The table below gives density, volume per atom and band gap for 14 crystals that contain arsenic, calculated with rSCAN using VASP. Unlike the other columns, the mean atomic mass does not come from the calculations but from the formula of each crystal.

<table>
<tr><th>crystal</th><th>density (g/cm³)</th><th>volume per atom (Å³)</th><th>mean atomic mass (u)</th><th>band gap (eV)</th></tr>
<tr><td>Ga5Sb4As (I-4m2)</td><td>5.46</td><td>27.673</td><td>91.1</td><td>0.27</td></tr>
<tr><td>AlAsO4 (P3_221)</td><td>3.35</td><td>13.720</td><td>27.7</td><td>4.90</td></tr>
<tr><td>BaCaMg4As4 (P2/m)</td><td>3.78</td><td>25.210</td><td>57.4</td><td>1.46</td></tr>
<tr><td>Al3Sb2As (Cmcm)</td><td>5.11</td><td>21.623</td><td>66.6</td><td>0.00</td></tr>
<tr><td>WMoAs2P2 (Cm)</td><td>8.58</td><td>15.849</td><td>81.9</td><td>0.00</td></tr>
<tr><td>WMoSbAsP2 (Cm)</td><td>8.74</td><td>17.043</td><td>89.7</td><td>0.00</td></tr>
<tr><td>BaRh2As2 (I4/mmm)</td><td>7.65</td><td>21.400</td><td>98.6</td><td>0.00</td></tr>
<tr><td>In3As2P (P3m1)</td><td>5.28</td><td>27.514</td><td>87.5</td><td>0.30</td></tr>
<tr><td>Al2AsP (P4/mmm)</td><td>3.90</td><td>17.028</td><td>40.0</td><td>0.00</td></tr>
<tr><td>NbAs (I4_1md)</td><td>7.88</td><td>17.680</td><td>83.9</td><td>0.00</td></tr>
<tr><td>CsSr2AsI2 (P-6m2)</td><td>4.27</td><td>41.295</td><td>106.1</td><td>0.83</td></tr>
<tr><td>Al4As3P (Pm-3m)</td><td>4.30</td><td>17.569</td><td>45.5</td><td>0.00</td></tr>
<tr><td>Li3As (P6_3/mmc)</td><td>2.49</td><td>15.985</td><td>23.9</td><td>1.00</td></tr>
<tr><td>Tl3AsSe3 (R3m)</td><td>7.28</td><td>30.145</td><td>132.1</td><td>0.98</td></tr>
</table>

The largest volume per atom here is that of CsSr2AsI2, 41.295 Å³, and the smallest is that of AlAsO4, 13.720 Å³. As a rule, the mean atomic mass is higher where the volume per atom is larger. This is a tendency, not a strict law. BaCaMg4As4 and WMoSbAsP2 are an example where the tendency fails: the volume per atom of BaCaMg4As4 is larger (25.210 Å³ against 17.043 Å³), and still its mean atomic mass, 57.4 u, is lower than the 89.7 u found for WMoSbAsP2. A nearly equal volume per atom does not mean a similar mean atomic mass. WMoSbAsP2 has 17.043 Å³ and 89.7 u, Al2AsP has 17.028 Å³ and 40.0 u.

Calculations of this kind do not tell us whether all of these crystals can actually be made. Some of them exist only on paper.